## The calculated maximum atomic spin moment and maximum gap near the Fermi level of a set of point defects in crystals that contain silicon

What follows is a set of 9 point defects in crystals that contain silicon, with the maximum atomic spin moment and maximum gap near the Fermi level of each worked out by calculation with PBE+D3 in SIESTA. The structures used here come from an earlier relaxation with PBE, a different method from the one used for the values.

```
crystal       crystal structure                                     defect  max. spin moment of an atom (μB)  max. gap near the Fermi level (eV)
SiO2                     P3_121               Si vacancy, cell of 26 atoms                               1.0                                 4.1
SiGeO4                     P2/c               Si vacancy, cell of 23 atoms                               0.5                                 2.6
Mg4SiGeO8                  P3m1                                     25% Ag                               0.4                                 2.3
NaLiSi2Ge2N6                 Cm                                    5.56% C                               0.7                                 2.2
Si5GeN8                      Pm                  C-doped, cell of 28 atoms                               0.6                                 2.1
SiGeS4                      I-4                  B-doped, cell of 30 atoms                               0.2                                 2.1
Zn2SiO4                   I-42d                 Ag-doped, cell of 28 atoms                               0.4                                 2.0
MgSiN2                   Pna2_1  N vacancy (site 1 of 2), cell of 31 atoms                               0.3                                 1.7
Ge2SiN4                   I-42d                 Bi-doped, cell of 28 atoms                               0.2                                 0.6
```

Where the maximum atomic spin moment is larger, the maximum gap near the Fermi level is usually larger as well. The comparison of C-doped Si5GeN8 with Mg4SiGeO8 with 25% Ag goes against the trend. With 0.6 μB to 0.4 μB, C-doped Si5GeN8 has the larger maximum atomic spin moment, but with 2.1 eV to 2.3 eV, its maximum gap near the Fermi level is the smaller of the two. The maximum gap near the Fermi level spans the range from 0.6 eV for Bi-doped Ge2SiN4 to 4.1 eV for the Si vacancy in SiO2.